The table below lists the minimum direct gap and effective electron mass of 7 crystals that contain hafnium, calculated with PW91 in VASP. Prior to the calculations, each structure was relaxed with PBEsol.

| crystal | structure | minimum direct gap (eV) | electron mass (mₑ) |
|---|---|---|---|
| SrHf2PbS6 | Amm2 | 1.01 | 0.4 |
| SrHf2PbO6 | Amm2 | 3.60 | 0.8 |
| Zr3HfO8 | R-3m | 3.80 | 0.8 |
| Y2HfGeO7 | Cm | 4.44 | 0.5 |
| Y2ZrHfO7 | Cm | 4.63 | 0.5 |
| MgHf2ZnO6 | R3 | 4.66 | 0.4 |
| Y2HfSiO7 | Cm | 4.90 | 0.5 |

- Minimum direct gap ranges from 1.01 eV for SrHf2PbS6 up to 4.90 eV for Y2HfSiO7.
- Minimum direct gap and effective electron mass do not appear to be related in any clear way here.
- Averaged over the 3 crystals that contain yttrium, the minimum direct gap is 4.66 eV, against 3.27 eV for the rest.